Listed below are 10 crystals of space group I-4 that contain sulfur and their mean nearest-neighbour distance, effective electron mass and Young's modulus, each computed in GPAW with PBEsol.

```
crystal     mean nearest-neighbour distance (Å)  electron mass (mₑ)  Young's modulus (GPa)
LiBePS4                                   2.121                 1.4                  50.04
ZnAg2SiS4                                 2.260                 0.2                  57.19
TiSnS4                                    2.289                 0.6                  24.97
In4SeC2S                                  2.289                 0.1                  95.91
Al2CuAgS4                                 2.299                 0.2                  74.41
Al2HgS4                                   2.307                 0.2                  56.01
AlGaCdS4                                  2.308                 0.2                  57.01
ZnInCdCuS4                                2.347                 0.1                  68.86
HfSnS4                                    2.396                 0.6                  17.15
ZrSnS4                                    2.408                 0.7                  15.52
```

When the crystals are compared in pairs, the one with the larger effective electron mass usually has the lower Young's modulus. This does not hold for LiBePS4 compared with HfSnS4. With a larger effective electron mass, 1.4 mₑ versus 0.6 mₑ, LiBePS4 nonetheless has a higher Young's modulus, 50.04 GPa versus 17.15 GPa. A mean Young's modulus of 19.21 GPa is obtained for the 3 crystals that contain tin, compared with 65.63 GPa for the others. No steady trend of the Young's modulus is observed on going down the group in TiSnS4 24.97 GPa, ZrSnS4 15.52 GPa, HfSnS4 17.15 GPa.